### Calculated densities of states near the Fermi level of crystals of two elements

This table collects the densities of states near the Fermi level of 11 crystals of two elements. The values come from PBEsol calculations carried out in GPAW with local orbitals. The column of mean atomic mass derives from composition alone.

```
crystal  structure  mean atomic mass (u)  DOS within 0.2 eV of the Fermi level (states/eV per atom)
AuSn4         Ccce                134.36                                                      0.439
In4Au         C2/m                131.25                                                      0.396
PtSi          Pnma                111.58                                                      0.221
GeSn         P-6m2                 95.67                                                      0.040
SbSe3       P4/mmm                 89.67                                                      0.554
CoSn        P6/mmm                 88.82                                                      0.627
Ge3Sn         P3m1                 84.15                                                      0.078
SiSn          P3m1                 73.40                                                      0.174
WS3      ReO3 type                 70.00                                                      0.646
Ti3Sn     P6_3/mmc                 65.58                                                      1.028
SiC           P3m1                 20.05                                                      0.306
```

Within this set, the mean atomic mass does not follow the density of states near the Fermi level in any recognizable way.